Crystals that contain aluminium compared by effective hole mass, effective electron mass and band gap

GPAW calculations with PBE gave the effective hole mass, effective electron mass and band gap of the 9 crystals that contain aluminium in the table. Geometries come from an earlier relaxation with PBEsol. The mean atomic mass is given by the formula rather than calculated.

| crystal | structure | hole mass (mₑ) | electron mass (mₑ) | band gap (eV) | mean atomic mass (u) |
|---|---|---|---|---|---|
| Al2Ga3As5 | Imm2 | 0.149 | 0.07 | 1.1 | 63.8 |
| AlIn3P4 | Amm2 | 0.205 | 0.10 | 1.1 | 61.9 |
| AlGa3In2P6 | Cm | 0.227 | 0.14 | 1.4 | 54.3 |
| AlCd2AgS4 | Pmn2_1 | 0.590 | 0.18 | 1.5 | 61.0 |
| Y2Sc6AlGaN10 | P1 | 0.478 | 0.27 | 0.4 | 34.2 |
| Al2AsP | F-43m | 0.286 | 0.32 | 1.4 | 40.0 |
| Ba3HfAl2O8 | Cm | 1.816 | 0.53 | 2.8 | 55.2 |
| AlInCu2O4 | P2/m | 1.213 | 0.55 | 1.0 | 41.6 |
| LaYAl2O6 | R32 | 0.997 | 1.31 | 4.6 | 37.8 |

The largest effective hole mass belongs to Ba3HfAl2O8, at 1.816 mₑ, and the smallest effective hole mass to Al2Ga3As5, at 0.149 mₑ. A larger effective electron mass generally goes with a larger effective hole mass here, though not in every case.

An exception: Al2AsP has a larger effective electron mass than AlCd2AgS4 (0.32 mₑ against 0.18 mₑ), yet its effective hole mass is smaller (0.286 mₑ against 0.590 mₑ). The 3 crystals that contain oxygen have a mean effective hole mass of 1.342 mₑ, the others one of 0.323 mₑ.

As a rule, PBE underestimates band gaps compared with measurement.